Here we compare 13 crystals of space group R3m that contain oxygen. We calculate their minimum direct gaps with SCAN, using VASP. Before these calculations, we relax the crystal structures with PBE. The column of mean atomic mass needs no calculation. We read it off the formula.

```
crystal     minimum direct gap (eV)  mean atomic mass (u)
HfTiPb2O6                     3.135                  73.7
BaSnO2                        2.624                  72.0
TiSnPb2O6                     2.944                  67.7
BaZrHfSnO6                    3.745                  62.2
ZnCdO2                        0.273                  52.4
ScInCdO4                      1.536                  48.0
ZrTiSn2O6                     2.565                  47.3
BaTiO3                        3.439                  46.6
ScZnInO4                      2.119                  41.3
ScZn3InO6                     1.642                  41.1
Mg2Zn5CdO8                    0.618                  38.5
KBrO3                         4.241                  33.4
MgAlGaO4                      3.303                  26.4
```

We find the largest minimum direct gap for KBrO3, at 4.241 eV, and the smallest minimum direct gap for ZnCdO2, at 0.273 eV. The minimum direct gap does not follow the mean atomic mass in any clear way across these crystals. The mean minimum direct gap comes to 0.809 eV for the 3 crystals that contain cadmium, against 2.976 eV for the rest.